Here we turn to 9 crystals that contain potassium. Their band gap on the k-point mesh and maximum atomic spin moment, as listed in the table, come from calculations with r2SCAN performed in VASP. The crystal structures had been relaxed beforehand with PBE+U. A gap below 0.1 eV counts as zero. Strictly speaking, the mean atomic mass is not an outcome of the calculations but a consequence of the composition given by the formula.

```
crystal            gap on the k-point mesh (eV)  max. spin moment of an atom (μB)  mean atomic mass (u)
K6TiCr2F18 (P321)                          0.77                              1.96                 26.98
K2VCoF8 (Cmme)                             0.00                              2.83                 28.34
KNi3F10 (I-42m)                            0.81                              2.13                 28.94
KNaMnO2 (Cccm)                             1.38                              4.30                 29.80
KZnCoF6 (C2/m)                             0.98                              3.21                 30.82
CsKCr4O9 (C2/m)                            0.00                              2.71                 34.93
KBa2V3O9 (P-3m1)                           0.00                              0.33                 40.71
KMnPtF5 (Imma)                             0.97                              4.59                 48.01
Cs2KCoO3 (P2_1/c)                          1.04                              2.86                 58.84
```

The table shows a general tendency for the maximum atomic spin moment to rise with the band gap on the k-point mesh, even if individual crystals depart from it. Counter to this trend, the band gap on the k-point mesh of K6TiCr2F18 (0.77 eV) is larger than that of K2VCoF8 (0.00 eV), and yet the maximum atomic spin moment of K6TiCr2F18 (1.96 μB) is smaller than that of K2VCoF8 (2.83 μB). A further exception is provided by Cs2KCoO3 and KMnPtF5. Although Cs2KCoO3 has the larger band gap on the k-point mesh (1.04 eV against 0.97 eV), its maximum atomic spin moment is smaller than that of KMnPtF5 (2.86 μB against 4.59 μB).